This table collects 15 crystals of space group P3m1 together with their formation energy, density, volume per atom and density of states near the Fermi level. The values come from calculations with PBEsol, run in VASP 6.6.1.

| crystal | formation energy (eV/atom) | density (g/cm³) | volume per atom (Å³) | DOS within 0.2 eV of the Fermi level (states/eV per atom) |
|---|---|---|---|---|
| TaVN | -0.9804 | 11.5 | 11.828 | 0.46 |
| HfMoN | -0.9396 | 11.9 | 13.427 | 0.30 |
| Ti2NbP2C | -0.9279 | 5.4 | 13.547 | 0.59 |
| ZrHfSiSe6 | -0.6439 | 6.8 | 20.798 | 0.45 |
| CoNiSi | -0.5386 | 7.7 | 10.432 | 0.72 |
| CrW3CN3 | -0.3559 | 14.1 | 9.647 | 0.47 |
| Al3SbPN | -0.2835 | 3.6 | 18.903 | 0.27 |
| Ga3SbAs4 | -0.0837 | 5.2 | 25.096 | 0.34 |
| In3AgAu2 | -0.0044 | 11.3 | 20.693 | 0.43 |
| SrSiSb2 | 0.0528 | 4.5 | 32.890 | 0.89 |
| Co4NiRh | 0.0688 | 9.9 | 11.081 | 1.26 |
| FeCo | 0.0805 | 9.0 | 10.579 | 1.39 |
| SiSn3 | 0.1147 | 5.2 | 30.725 | 0.10 |
| SiSn3Pb2 | 0.2183 | 6.5 | 34.157 | 0.16 |
| Si2Sn3Pb3 | 0.2843 | 6.6 | 32.761 | 0.23 |

The density runs from 3.6 g/cm³ for Al3SbPN up to 14.1 g/cm³ for CrW3CN3. Crystals with a larger volume per atom mostly have a lower density. SiSn3Pb2 and Al3SbPN go against this. With 34.157 Å³, SiSn3Pb2 has the larger volume per atom (for Al3SbPN it is 18.903 Å³), but the density of SiSn3Pb2, 6.5 g/cm³, is higher than that of Al3SbPN, 3.6 g/cm³. Here SiSn3Pb2 takes up more room per atom than Al3SbPN and is still the denser one. That comes entirely from its heavier atoms, with a mean atomic mass of 133 u against 41 u.